Crystals of space group P2/m: minimum direct gaps

The minimum direct gaps given here for 14 crystals of space group P2/m are calculated values (HSE06@PBE, GPAW). The calculations used crystal structures that had been relaxed with PBEsol. The mean atomic mass is not a calculated result but follows directly from the chemical formula.

| crystal | minimum direct gap (eV) | mean atomic mass (u) |
|---|---|---|
| GaAlAs2 | 0.7 | 62 |
| Pb6Te5Se | 0.8 | 163 |
| NaLaMg4Bi4 | 0.8 | 110 |
| NaLaMg4Sb4 | 0.9 | 75 |
| TaNbS5 | 1.3 | 62 |
| NaLaMg4As4 | 1.4 | 56 |
| NaLaMg4P4 | 1.6 | 38 |
| BaCaMg4As4 | 1.8 | 57 |
| SiGe2SnO8 | 3.6 | 35 |
| Mg4ZnCdO6 | 4.2 | 31 |
| NaMgHBr2 | 5.1 | 42 |
| Si3GeO8 | 5.9 | 24 |
| BaSrP4O12 | 7.1 | 30 |
| NaLi2F3 | 9.9 | 16 |

With some exceptions, the crystals with a higher mean atomic mass are those with a smaller minimum direct gap. An exception is NaMgHBr2: its mean atomic mass is higher than that of SiGe2SnO8 (42 u against 35 u), yet its minimum direct gap is larger (5.1 eV against 3.6 eV). The largest minimum direct gap in the table is found for NaLi2F3, with 9.9 eV. The smallest minimum direct gap is that of GaAlAs2, with 0.7 eV. In the series NaLaMg4P4 1.6 eV, NaLaMg4As4 1.4 eV, NaLaMg4Sb4 0.9 eV, NaLaMg4Bi4 0.8 eV, one element is replaced by the next member down its group, and the minimum direct gap decreases at each step.